We calculate the density of states near the Fermi level and lattice parameter a of 17 crystals of space group P3m1 that contain tellurium with LDA, using SIESTA, and collect the results in the table below.

| crystal | DOS within 0.2 eV of the Fermi level (states/eV per atom) | a (Å) |
|---|---|---|
| Ga3InTe4 | 0.02 | 4.100 |
| AuBiTe2 | 0.23 | 4.629 |
| Sn3TeSe5 | 0.24 | 3.884 |
| GaInGe2Te5 | 0.36 | 4.158 |
| WSnTe3Se | 0.37 | 3.573 |
| In2Te3 | 0.38 | 4.402 |
| GaIn2Te4 | 0.45 | 4.301 |
| PdTeSe | 0.45 | 3.884 |
| CdSiGe2Te5 | 0.53 | 4.127 |
| Sn2Te3Se | 0.55 | 4.034 |
| NbMoTe2Se2 | 0.57 | 3.455 |
| AuGe2SbTe5 | 0.58 | 4.216 |
| TaWTeSe3 | 0.63 | 3.382 |
| Ir2TeSe3 | 0.71 | 3.511 |
| ZrNbTeS3 | 0.72 | 3.412 |
| Os2TeSe3 | 0.78 | 3.487 |
| Re2TeSe3 | 0.81 | 3.280 |

Crystals with a larger lattice parameter a mostly have a lower density of states near the Fermi level. One departure is seen for AuGe2SbTe5, whose lattice parameter a of 4.216 Å is larger than the 3.573 Å of WSnTe3Se, while its density of states near the Fermi level of 0.58 states/eV per atom is higher than the 0.37 states/eV per atom of WSnTe3Se. We see the same break for In2Te3 compared with Ga3InTe4. The lattice parameter a of In2Te3 is larger, at 4.402 Å against 4.100 Å for Ga3InTe4, while its density of states near the Fermi level is higher, at 0.38 states/eV per atom against 0.02 states/eV per atom.